**Computed outward shift of the neighbours, defect formation energy and maximum atomic spin moment for point defects in crystals that contain iron**

Values for outward shift of the neighbours, defect formation energy and maximum atomic spin moment of 6 point defects in crystals that contain iron come from LDA calculations run in the unnamed code.

```json
[
  {"crystal": "Fe3CoNiPt", "crystal structure": "P3m1", "defect": "Co-on-Fe antisite (next to 3 Co, 6 Fe, 3 Ni and 2 Pt), cell of 36 atoms", "mean outward shift of neighbours (Å)": -0.002, "defect formation energy (eV)": -0.07, "max. spin moment of an atom (μB)": 2.530},
  {"crystal": "Fe3CoB2", "crystal structure": "Fmm2", "defect": "B vacancy, +1.6% biaxial strain in the (010) plane, cell of 23 atoms", "mean outward shift of neighbours (Å)": -0.013, "defect formation energy (eV)": 1.86, "max. spin moment of an atom (μB)": 1.853},
  {"crystal": "FeCoNi", "crystal structure": "Imm2", "defect": "Fe vacancy, cell of 26 atoms", "mean outward shift of neighbours (Å)": -0.019, "defect formation energy (eV)": 1.98, "max. spin moment of an atom (μB)": 2.482},
  {"crystal": "MnFe", "crystal structure": "CsCl type", "defect": "Fe vacancy, cell of 31 atoms", "mean outward shift of neighbours (Å)": -0.076, "defect formation energy (eV)": 2.06, "max. spin moment of an atom (μB)": 1.554},
  {"crystal": "Li2FeNiO4", "crystal structure": "I-4m2", "defect": "Fe-on-Li antisite (site 1 of 2), cell of 32 atoms", "mean outward shift of neighbours (Å)": -0.112, "defect formation energy (eV)": 2.51, "max. spin moment of an atom (μB)": 2.089},
  {"crystal": "LiFeP", "crystal structure": "P4/nmm", "defect": "P vacancy, cell of 23 atoms", "mean outward shift of neighbours (Å)": -0.114, "defect formation energy (eV)": 4.68, "max. spin moment of an atom (μB)": 1.263}
]
```

Ranking by the defect formation energy gives the outward shift of the neighbours ranking backwards, for every crystal. Mean defect formation energy: 1.26 eV for the 3 crystals that contain cobalt, 3.08 eV for the others. Only neutral defects are considered, and their energies assume atoms are exchanged with the pure elements.